Crystals that contain sulfur, elastic constant C12, longitudinal speed of sound and transverse speed of sound

We calculated elastic constant C12, longitudinal speed of sound and transverse speed of sound for 6 crystals that contain sulfur with rev-vdW-DF2, running VASP 6.6.1. The values follow.

| crystal | structure | C12 (GPa) | longitudinal speed of sound (km/s) | transverse speed of sound (km/s) |
|---|---|---|---|---|
| HgPbS2 | R3m | 31 | 2.7 | 1.11 |
| GeSnTeS | R3m | 23 | 3.6 | 2.11 |
| PbS | rock salt | 15 | 3.6 | 2.06 |
| MgPb2S3 | P-3m1 | 41 | 4.1 | 2.26 |
| Sr2MgS3 | P-3m1 | 40 | 5.5 | 3.11 |
| RuS2 | Pa-3 | 62 | 7.5 | 4.50 |

Broadly, elastic constant C12 rises with transverse speed of sound. GeSnTeS and HgPbS2 go against this tendency. The transverse speed of sound of GeSnTeS is 2.11 km/s and that of HgPbS2 is 1.11 km/s, but the elastic constant C12 of GeSnTeS, 23 GPa, is lower than that of HgPbS2, 31 GPa.